The table below lists outward shift of the neighbours, maximum shift of a host atom and defect formation energy for 7 point defects in crystals that contain titanium, calculated with PET-OMAD-S in UPET.

```
crystal   crystal structure                                                                               defect  mean outward shift of neighbours (Å)  max. shift of a host atom (Å)  defect formation energy (eV)
TiTaAl6                Cmmm  Al vacancy (site 2 of 3), +1.5% biaxial strain in the (001) plane, cell of 31 atoms                                -0.039                            0.1                           2.3
ZrTi2                P6/mmm                                                  Ti-on-Zr antisite, cell of 36 atoms                                -0.039                            0.0                           0.0
Ti3NbSi4               Pmmm                                 Si vacancy (next to 4 Si and 8 Ti), cell of 31 atoms                                -0.017                            0.1                           2.1
TiTa2C3                Immm                                                  Ti-on-Ta antisite, cell of 30 atoms                                -0.016                            0.0                          -0.6
Ti5Ru4W              P4/mmm                                                   Ti-on-W antisite, cell of 40 atoms                                 0.015                            0.0                          -0.1
TiNbCN                P-6m2                                           Nb vacancy (next to 5 C), cell of 35 atoms                                 0.019                            0.1                           5.3
TiSiC2               P6_3mc                           Si-on-C antisite (next to 3 Si and 1 Ti), cell of 32 atoms                                 0.332                            0.7                           2.0
```

Of all entries, the Nb vacancy in TiNbCN has the highest defect formation energy (5.3 eV) and the Ti-on-Ta antisite in TiTa2C3 the lowest (-0.6 eV). As a tendency, the crystals whose maximum shift of a host atom is larger also show a higher defect formation energy. Compared with the Al vacancy in TiTaAl6, the Si-on-C antisite in TiSiC2 has a larger maximum shift of a host atom, 0.7 Å against 0.1 Å. Its defect formation energy, however, is lower: 2.0 eV against 2.3 eV. Defect energies are for neutral defects, with atoms exchanged against the pure elements.